**A survey of shear modulus, minimum direct gap and elastic constant C12 in crystals of space group P-3m1**

For 17 crystals of space group P-3m1, we collect here the shear modulus, minimum direct gap and elastic constant C12 as calculated with r2SCAN using the unnamed plane-wave code.

| crystal | shear modulus (GPa) | minimum direct gap (eV) | C12 (GPa) |
|---|---|---|---|
| ScInN2 | 64.9 | 1.426 | 155.02 |
| Ga2InN3 | 126.2 | 1.880 | 145.10 |
| LaIn2N3 | 64.7 | 1.313 | 112.40 |
| Ba3ZrTi2O9 | 110.9 | 2.713 | 101.03 |
| YSc2N3 | 147.4 | 1.116 | 100.40 |
| LaSc2N3 | 109.2 | 0.648 | 99.71 |
| ScAlCu2O4 | 60.4 | 2.454 | 83.54 |
| Mg3As2 | 26.4 | 1.695 | 50.09 |
| SiGe5 | 58.6 | 0.562 | 38.57 |
| Mg3Bi2 | 16.9 | 0.415 | 34.99 |
| BaCd2P2 | 34.9 | 1.220 | 31.10 |
| BaCd2Sb2 | 19.6 | 0.250 | 25.13 |
| Pb3Te2S | 27.1 | 0.976 | 24.92 |
| Na2PdC2 | 21.5 | 1.089 | 22.14 |
| K2PdC2 | 16.2 | 1.603 | 18.45 |
| Rb2PdC2 | 14.3 | 1.727 | 18.21 |
| Cs2PdC2 | 12.3 | 1.948 | 17.89 |

The highest elastic constant C12 in the table belongs to ScInN2 (155.02 GPa), and the lowest to Cs2PdC2 (17.89 GPa). Looking down the table, the crystals with a higher shear modulus mostly show a higher elastic constant C12 as well.

YSc2N3 does not fit this tendency: its shear modulus is higher than that of ScInN2 (147.4 GPa against 64.9 GPa), yet its elastic constant C12 is lower (100.40 GPa against 155.02 GPa). Taken as a group, the 3 crystals that contain indium show a mean elastic constant C12 of 137.51 GPa. For the remaining crystals the mean is 47.58 GPa. The series Na2PdC2 22.14 GPa, K2PdC2 18.45 GPa, Rb2PdC2 18.21 GPa, Cs2PdC2 17.89 GPa shows the elastic constant C12 dropping steadily as one element moves down its group.